This exercise uses 17 crystals that contain silicon. Their mean nearest-neighbour distance and density come from calculations with PBEsol in VASP 6.6.1. The mean atomic mass is not a calculated result. It follows from the formula.

| crystal | mean nearest-neighbour distance (Å) | density (g/cm³) | mean atomic mass (u) |
|---|---|---|---|
| Mg4TiSiO8 (F-43m) | 1.835 | 3.6 | 21.5 |
| TiSi2 (I4/mcm) | 2.598 | 3.7 | 34.7 |
| SiSe2 (Cc) | 2.293 | 3.8 | 62.0 |
| NbAl2Si5C4 (P3m1) | 2.126 | 4.1 | 27.9 |
| Y3SiF5 (P-62m) | 2.288 | 4.2 | 43.3 |
| Ti2NbVSi8 (Amm2) | 2.476 | 4.6 | 38.7 |
| SiPbP2 (P3m1) | 2.350 | 4.7 | 74.3 |
| Ti3CoSi4 (Pm) | 2.432 | 4.8 | 39.4 |
| Si3Sn2C3 (P3m1) | 1.994 | 4.8 | 44.7 |
| Al2SiSnO6 (R3) | 1.880 | 5.0 | 29.7 |
| Co2NiRuSi8 (Cmmm) | 2.312 | 5.3 | 41.9 |
| ZrHfTi4V2Si8 (Cmmm) | 2.569 | 5.6 | 49.2 |
| Ni2Ru2SiGe3 (Pm) | 2.370 | 8.7 | 70.7 |
| Ag6SiSb (Pmm2) | 2.843 | 9.5 | 99.6 |
| CoNiPt2Si4 (Pm) | 2.306 | 9.8 | 77.5 |
| HfTaW2Si4 (Pmmm) | 2.561 | 11.5 | 104.9 |
| Ir3Mo3SiGe2 (P-6) | 2.440 | 13.1 | 115.3 |

There is a trend. A higher mean atomic mass tends to go with a higher density. Compare SiSe2 and Al2SiSnO6. The mean atomic mass is higher for SiSe2, 62.0 u against 29.7 u. Still, the density of SiSe2 is lower, 3.8 g/cm³ against 5.0 g/cm³. Density equals mean atomic mass divided by volume per atom. For SiSe2 the volume per atom is 26.9 Å³. For Al2SiSnO6 it is 9.9 Å³. This difference outweighs the heavier atoms of SiSe2, and so SiSe2 is less dense.